## On the maximum atomic spin moment and maximum gap near the Fermi level of point defects in crystals that contain oxygen

Here I collect 7 point defects in crystals that contain oxygen together with their maximum atomic spin moment and maximum gap near the Fermi level. All values come from my own PBEsol calculations in Quantum ESPRESSO 7.5.

| crystal | crystal structure | defect | max. spin moment of an atom (μB) | max. gap near the Fermi level (eV) |
|---|---|---|---|---|
| Ti2MnNiO6 | R3 | Ga-doped, cell of 40 atoms | 3.752 | 0.5 |
| NaMnO2 | P-1 | Na vacancy, cell of 23 atoms | 3.046 | 0.6 |
| CdTiO3 | R-3 | 16.7% N | 0.527 | 2.0 |
| ScAlIn2O6 | R3 | In vacancy (site 2 of 2), cell of 39 atoms | 0.372 | 2.6 |
| ZrO2 | P2_1/c | Ag-doped, cell of 24 atoms | 0.287 | 2.7 |
| Al2GaInO6 | Cm | P-doped, cell of 30 atoms | 0.259 | 1.2 |
| Al2O3 | C2/m | Cd-doped, cell of 40 atoms | 0.143 | 4.0 |

Of the crystals in the table, Ga-doped Ti2MnNiO6 has the largest maximum atomic spin moment (3.752 μB) and Cd-doped Al2O3 the smallest (0.143 μB). As a rough rule, the larger the maximum gap near the Fermi level, the smaller the maximum atomic spin moment, with some exceptions. I would point to the In vacancy in ScAlIn2O6 and P-doped Al2GaInO6 as a case that goes against this. Although the In vacancy in ScAlIn2O6 has the larger maximum gap near the Fermi level (2.6 eV, compared with 1.2 eV), its maximum atomic spin moment (0.372 μB) is larger than that of P-doped Al2GaInO6 (0.259 μB).